# Volume per atom and density of states near the Fermi level across crystals that contain tantalum

The following table gathers the volume per atom and density of states near the Fermi level of 12 crystals that contain tantalum. All values come from calculations with PBE, carried out in SIESTA 5.4.2.

| crystal | structure | volume per atom (Å³) | DOS within 0.2 eV of the Fermi level (states/eV per atom) |
|---|---|---|---|
| TaAu7 | Im-3m | 17.858 | 1.48 |
| TaCo3CuW | R3m | 12.593 | 1.41 |
| TiTaMo2 | Heusler | 16.463 | 1.22 |
| TiTaCu2 | P-6m2 | 15.109 | 1.01 |
| Ti2TaCoSi4 | Pmmm | 14.207 | 0.85 |
| ZrTaMn | Imma | 17.366 | 0.77 |
| HfTaNb2Si4 | Pmm2 | 16.484 | 0.45 |
| Ta3Ge3SnC | Cm | 16.647 | 0.41 |
| Ta2WGe6 | C222 | 16.326 | 0.30 |
| TaBiSe4 | Cmmm | 28.946 | 0.24 |
| TaGa3 | I4/mmm | 16.227 | 0.21 |
| TaCo2Cu | P4/mmm | 12.453 | 0.18 |

Setting the density of states near the Fermi level beside the volume per atom, we see no recognizable trend in the values of this table. In the table, TaAu7 has the highest density of states near the Fermi level and TaCo2Cu the lowest, with values of 1.48 states/eV per atom and 0.18 states/eV per atom respectively.